The values of effective electron mass, density, mean nearest-neighbour distance and effective hole mass shown here for 7 crystals of space group C2 that contain sulfur were obtained from calculations with PBE+D3(BJ), run in VASP.

```
crystal     electron mass (mₑ)  density (g/cm³)  mean nearest-neighbour distance (Å)  hole mass (mₑ)
AlPTe2S2                 0.531              3.7                                 2.25           0.826
ScPTe2S2                 0.569              4.1                                 2.28           0.818
Li3Al2GaS6               0.265              2.5                                 2.32           0.568
Li3AlGa2S6               0.236              2.8                                 2.33           0.492
Se5S                     0.149              4.9                                 2.35           0.302
Hg3SeS2                  0.726              8.4                                 2.44           1.710
Hg3TeS2                  0.518              8.4                                 2.47           0.832
```

On the whole, mean nearest-neighbour distance and density rise together in this table: where the mean nearest-neighbour distance is larger, the density is mostly higher too. The comparison of Li3Al2GaS6 with AlPTe2S2 runs against the tendency: the mean nearest-neighbour distance of Li3Al2GaS6 is larger (2.32 Å against 2.25 Å), whereas its density is lower (2.5 g/cm³ against 3.7 g/cm³). The 3 crystals that contain aluminium have a mean density of 3.0 g/cm³, compared with 6.5 g/cm³ for the others.

Whether every crystal considered here can be made is not something these calculations can establish, and some exist only on paper.